The table below lists the density of states near the Fermi level and maximum atomic spin moment of 11 crystals that contain manganese, as calculated with r2SCAN in VASP 6.6.1. Before the values were computed, the structures were relaxed with PBEsol.

```
crystal              DOS within 0.2 eV of the Fermi level (states/eV per atom)  max. spin moment of an atom (μB)
MnFeGe4 (I422)                                                           0.386                             2.293
TiMnSi2 (Pmn2_1)                                                         0.639                             2.309
MnFe5 (P-3m1)                                                            0.467                             2.445
CaMnSi (P4/nmm)                                                          0.664                             2.505
MnGaCo2 (Heusler)                                                        0.589                             2.975
Mn3Ga (Cmcm)                                                             0.834                             3.007
MnNi7 (Cmmm)                                                             0.816                             3.534
ScMn2Sb2 (P-3m1)                                                         0.608                             3.859
TaMnSi2Pb2 (C2/m)                                                        0.484                             3.974
BaMnPb2 (I4/mmm)                                                         0.622                             4.003
Ba2Mn3As2O2 (I-4m2)                                                      0.252                             4.182
```

If the crystals are sorted by density of states near the Fermi level, the values of maximum atomic spin moment show no recognisable trend. The highest density of states near the Fermi level in the table is found for Mn3Ga, at 0.834 states/eV per atom, and the lowest density of states near the Fermi level for Ba2Mn3As2O2, at 0.252 states/eV per atom.